Maximum shift of a host atom, defect formation energy and outward shift of the neighbours of point defects in crystals that contain molybdenum

We now look at 13 point defects in crystals that contain molybdenum. Their maximum shift of a host atom, defect formation energy and outward shift of the neighbours, as given below, come from PET-OMAD-S calculations carried out in UPET.

| crystal | crystal structure | defect | max. shift of a host atom (Å) | defect formation energy (eV) | mean outward shift of neighbours (Å) |
|---|---|---|---|---|---|
| Ta4WMo5 | P4/mmm | Ta vacancy (site 2 of 2), cell of 39 atoms | 0.04 | 4.798 | -0.03 |
| Mo | bcc | Mo vacancy, cell of 53 atoms | 0.03 | 3.013 | -0.03 |
| ZrHfWMo3 | R3m | Mo-on-Hf antisite, cell of 24 atoms | 0.02 | 1.628 | -0.02 |
| W2MoSi4Ge2 | Imm2 | W vacancy, cell of 26 atoms | 0.09 | 2.885 | -0.02 |
| TaNbW5Mo | R3m | W vacancy (next to 1 Mo, 1 Nb, 3 Ta and 9 W), cell of 31 atoms | 0.07 | 3.249 | -0.02 |
| TaWMo2N4 | P3m1 | Mo-on-Ta antisite, cell of 32 atoms | 0.06 | 1.145 | -0.01 |
| Al3Ru4Mo | I4/mmm | Ru-on-Mo antisite, cell of 32 atoms | 0.01 | 1.397 | -0.01 |
| Al10WMo | P312 | W-on-Al antisite (site 4 of 5), cell of 36 atoms | 0.04 | 0.855 | 0.00 |
| AlMo3 | Pm-3n | Al-on-Mo antisite, cell of 32 atoms | 0.04 | 1.560 | 0.01 |
| VMoN2 | P-3m1 | V vacancy, cell of 35 atoms | 0.15 | 2.935 | 0.06 |
| WMoN2 | Pmm2 | W vacancy, cell of 31 atoms | 0.12 | -1.952 | 0.06 |
| WMoAs2P2 | Cm | As-on-W antisite, cell of 36 atoms | 0.19 | 2.640 | 0.08 |
| MoSiC2 | P-4m2 | Mo vacancy, cell of 31 atoms | 0.21 | 1.912 | 0.18 |

There is a general tendency for the outward shift of the neighbours to be larger in crystals whose maximum shift of a host atom is larger. Not every pair follows this. Although the Ta vacancy in Ta4WMo5 has a larger maximum shift of a host atom than the Ru-on-Mo antisite in Al3Ru4Mo (0.04 Å against 0.01 Å), its outward shift of the neighbours is smaller (-0.03 Å against -0.01 Å). All defects considered here are neutral. Their energies are given for atoms exchanged with the pure elements.